Computed values of maximum gap near the Fermi level, outward shift of the neighbours and defect formation energy for point defects in crystals that contain gallium

The following table gives calculated values for the maximum gap near the Fermi level, outward shift of the neighbours and defect formation energy of 17 point defects in crystals that contain gallium. All values come from PBE calculations performed in VASP 6.6.1.

| crystal | crystal structure | defect | max. gap near the Fermi level (eV) | mean outward shift of neighbours (Å) | defect formation energy (eV) |
|---|---|---|---|---|---|
| Al4Ga3As7 | R3m | As vacancy (site 7 of 7), cell of 41 atoms | 0.3 | −0.3 | 3.8 |
| Al4GaP5 | I-4 | P vacancy (next to 4 Al), cell of 29 atoms | 0.9 | −0.2 | 4.3 |
| GaP | wurtzite | P vacancy, −1.5% biaxial strain in the (0001) plane, cell of 35 atoms | 0.6 | −0.1 | 3.2 |
| MgGa4CdO8 | F-43m | O vacancy (next to 1 Cd and 3 Ga), cell of 27 atoms | 0.9 | −0.1 | 3.5 |
| CsGaS2 | C2/c | Ga vacancy, cell of 31 atoms | 2.4 | −0.1 | 4.0 |
| GaInO3 | R32 | Ga-on-In antisite, cell of 40 atoms | 1.3 | −0.1 | −0.6 |
| AlGaIn2O6 | P-6m2 | O vacancy (next to 3 Ga), cell of 29 atoms | 1.5 | −0.1 | 4.1 |
| Ga3AlN4 | P3m1 | N vacancy (site 4 of 4), cell of 31 atoms | 1.7 | −0.1 | 3.6 |
| GaAl3N4 | Cm | N vacancy (site 6 of 8), cell of 31 atoms | 2.5 | 0.0 | 5.1 |
| AlGa3P4 | Pmm2 | Al-on-Ga antisite (site 2 of 2), cell of 32 atoms | 1.6 | 0.0 | −0.4 |
| GaAlP2 | P3m1 | P-on-Al antisite, cell of 36 atoms | 0.4 | 0.0 | 2.9 |
| MgZnGa4O8 | F-43m | Zn-on-Ga antisite, cell of 28 atoms | 2.1 | 0.1 | 2.8 |
| AlGaO3 | Cm | Ga-on-Al antisite (6-fold site), cell of 30 atoms | 2.9 | 0.1 | 3.0 |
| Ga2O3 | C2/m | Ga vacancy (4-fold site), cell of 29 atoms | 1.8 | 0.1 | 9.0 |
| Al2GaInN4 | P-42m | N-on-Al antisite, cell of 32 atoms | 0.6 | 0.1 | 8.6 |
| Ga5InN6 | Pm | In-on-Ga antisite (site 3 of 5), cell of 24 atoms | 0.8 | 0.1 | 1.4 |
| AlGa2N3 | P6_3mc | Ga vacancy (site 2 of 2), cell of 35 atoms | 1.5 | 0.2 | 7.0 |

At the upper end of the range of defect formation energies stands the Ga vacancy in Ga2O3 with 9.0 eV, and at the lower end the Ga-on-In antisite in GaInO3 with −0.6 eV. The values of the maximum gap near the Fermi level and the defect formation energy vary independently of each other in this table, as far as can be seen. Each defect is taken to be neutral, and its energy is for atoms exchanged with the pure elements.